Calculations with r2SCAN in the unnamed code provide the density of states near the Fermi level, mean nearest-neighbour distance and work function of the 10 films with (001) faces that contain silicon compiled below.

| crystal | crystal structure | film | DOS within 0.2 eV of the Fermi level (states/eV per atom) | mean nearest-neighbour distance (Å) | work function (eV) |
|---|---|---|---|---|---|
| Zr3Hf4NbSi8(001) | – | 12 Å, Nb at the surface | 0.454 | 2.5367 | 3.5 |
| Ni3PtSi4(001) | – | 11 Å, Pt at the surface | 0.305 | 2.2790 | 4.7 |
| Ni3PdSi4(001) | – | 11 Å, Pd at the surface | 0.297 | 2.2767 | 4.6 |
| ScZr3Hf4Si8(001) | – | 12 Å, Sc at the surface | 0.542 | 2.5449 | 3.0 |
| ZrHfSi2(001) | – | 12 Å, Zr at the surface | 0.538 | 2.5452 | 3.1 |
| Ni4PtSi5(001) | – | 14 Å, Pt at the surface | 0.305 | 2.2781 | 4.8 |
| PtSi(001) | Pnma | 11.8 Å | 0.258 | 2.3992 | 4.8 |
| NiPdSiGe(001) | P2_1 | 16.7 Å | 0.385 | 2.3586 | 4.5 |
| CoNi2IrSi2Ge2(001) | – | 9 Å, Ir at the surface | 0.294 | 2.3208 | 4.7 |
| TiSi(001) | Pnma | 9.9 Å | 0.769 | 2.4556 | 4.1 |

For the majority of entries, a larger work function is accompanied by a lower density of states near the Fermi level. Ni4PtSi5(001) and CoNi2IrSi2Ge2(001) depart from this tendency. Ni4PtSi5(001) has the larger work function (4.8 eV against 4.7 eV), yet its density of states near the Fermi level (0.305 states/eV per atom) is higher than that of CoNi2IrSi2Ge2(001) (0.294 states/eV per atom). Another exception is found in TiSi(001) relative to ZrHfSi2(001): the work function is larger for TiSi(001) (4.1 eV versus 3.1 eV), whereas the density of states near the Fermi level is higher for TiSi(001) (0.769 states/eV per atom versus 0.538 states/eV per atom).